Table of minimum direct gaps for crystals of space group R3m

VASP was used with HSE06 to calculate the minimum direct gaps of 13 crystals of space group R3m. The table gives the results. The structures used here come from an earlier relaxation with r2SCAN+D3(BJ). Mean atomic mass depends only on the formula. It is not a result of the calculations.

```
crystal    mean atomic mass (u)  minimum direct gap (eV)
GaTlTeSe                    120                    0.511
Bi4Te3Se3                   146                    0.605
Sb2TeSe2                    106                    0.611
Bi3SbTe6                    151                    0.654
Bi4Te3S3                    131                    0.723
SiPbAs2                      96                    0.763
ZnHgSe2                     106                    0.775
BiSbTeSe2                   123                    0.941
Bi4Te3O3                    127                    1.153
ZnIn2S4                      60                    1.197
ScSbSe3                      81                    1.267
GaInSe2                      86                    1.269
GaInSeS                      74                    1.562
```

In most pairs of crystals, the one with the higher mean atomic mass has the smaller minimum direct gap. Bi4Te3O3 is an exception. Its mean atomic mass is higher than that of Sb2TeSe2, 127 u against 106 u. Yet its minimum direct gap is larger, 1.153 eV against 0.611 eV.